**How point defects in crystals that contain calcium compare in maximum atomic spin moment and substitution energy**

For 10 point defects in crystals that contain calcium, the maximum atomic spin moment and substitution energy were calculated with HSE06 in the unnamed plane-wave code, and the table gathers the results.

| crystal | crystal structure | defect | max. spin moment of an atom (μB) | substitution energy (eV) |
|---|---|---|---|---|
| SrCa4O5 | C2/m | P-doped, cell of 30 atoms | 0.57 | 7.09 |
| CaF2 | fluorite | Cu-doped, cell of 24 atoms | 0.85 | 7.57 |
| Ca2Ta2O7 | Fd-3m | P-doped, cell of 44 atoms | 0.46 | 8.32 |
| CaV2O5 | Pmmn | N-doped, cell of 32 atoms | 0.78 | 3.62 |
| Ca2SnO4 | Pbam | P-doped, cell of 28 atoms | 0.53 | 6.12 |
| Ca2SiO4 | I4/mmm | H-doped, cell of 35 atoms | 0.10 | 6.88 |
| CaMoO4 | I4_1/a | Sc-doped, cell of 48 atoms | 0.24 | 0.76 |
| Ca2PtO4 | Pbam | N-doped, cell of 28 atoms | 0.62 | 3.55 |
| Ca2Sn3O8 | C2/m | Ga-doped, cell of 26 atoms | 0.23 | 2.20 |
| CaAl2O4 | P2_1/m | Sn-doped, cell of 28 atoms | 0.17 | 6.87 |

At the top stands Cu-doped CaF2, whose maximum atomic spin moment of 0.85 μB is the largest in the table. At the other end lies H-doped Ca2SiO4, at 0.10 μB. As far as this table goes, maximum atomic spin moment and substitution energy appear unrelated. The defects are neutral, and their energies refer to atoms exchanged with the pure elements.